For 9 crystals of space group Cm, we calculated the maximum zone-centre phonon frequency without LO shift and Young's modulus with GFN1-xTB in tblite, and the results are collected in the table below. The column of mean atomic masses follows from the composition alone and required no calculation.

| crystal | max. phonon at Γ, no LO shift (cm⁻¹) | mean atomic mass (u) | Young's modulus (GPa) |
|---|---|---|---|
| In5AsP4 | 345 | 77.29 | 62 |
| AlB4AsN4 | 1342 | 20.12 | 72 |
| AlGa5As6 | 322 | 68.76 | 74 |
| W2Mo2SeS7 | 433 | 71.91 | 79 |
| Al7As3P4 | 411 | 38.40 | 88 |
| Al5AsP3N | 481 | 31.68 | 92 |
| Si3Ge7 | 423 | 59.27 | 95 |
| HfTaSi8C10 | 775 | 35.21 | 227 |
| Si2Ge3C5 | 908 | 33.41 | 274 |

The maximum zone-centre phonon frequency without LO shift ranges from 322 cm⁻¹ for AlGa5As6 to 1342 cm⁻¹ for AlB4AsN4. With few exceptions, the maximum zone-centre phonon frequency without LO shift is lower where the mean atomic mass is higher. Exceptions do occur. W2Mo2SeS7 has a higher mean atomic mass than Al7As3P4 (71.91 u against 38.40 u), yet its maximum zone-centre phonon frequency without LO shift is higher (433 cm⁻¹ against 411 cm⁻¹). Calculations of this kind do not show whether all of these crystals can be made, and some of them exist only on paper.